For 11 crystals that contain niobium, I calculated the densities of states near the Fermi level with LDA (VWN) in FLEUR, and the results are in the table below. Relaxation of the structures was done earlier, with r2SCAN. Only the mean atomic mass is not a result of the calculations, since it follows from the formula.

```
crystal	mean atomic mass (u)	DOS within 0.2 eV of the Fermi level (states/eV per atom)
Ti2Nb4C3 (P-3m1)	55.9	0.892
ZrTi2NbN4 (P4/mmm)	42.0	0.416
ZrNbCN (P4/mmm)	52.5	0.373
Ti2NbGe6 (C222)	69.4	0.362
HfNbCN (P4/mmm)	74.4	0.360
TiNbCN (P4/mmm)	41.7	0.388
TaNbW2 (Pmmm)	160.4	0.720
Hf2NbN (Cmmm)	116.0	0.538
Nb2WCN2 (I4mm)	68.3	0.432
HfTiNb2C4 (R3m)	57.5	0.314
Zr2Ti2NbN5 (C2/m)	44.1	0.395
```

The highest density of states near the Fermi level belongs to Ti2Nb4C3 (0.892 states/eV per atom), while HfTiNb2C4 has the lowest (0.314 states/eV per atom). For these crystals, the mean atomic mass does not follow the density of states near the Fermi level in any obvious way.

Taking the 7 crystals that contain nitrogen, the mean density of states near the Fermi level is 0.415 states/eV per atom, against 0.572 states/eV per atom for the rest. Down the group, the density of states near the Fermi level decreases step by step: TiNbCN 0.388 states/eV per atom, ZrNbCN 0.373 states/eV per atom, HfNbCN 0.360 states/eV per atom.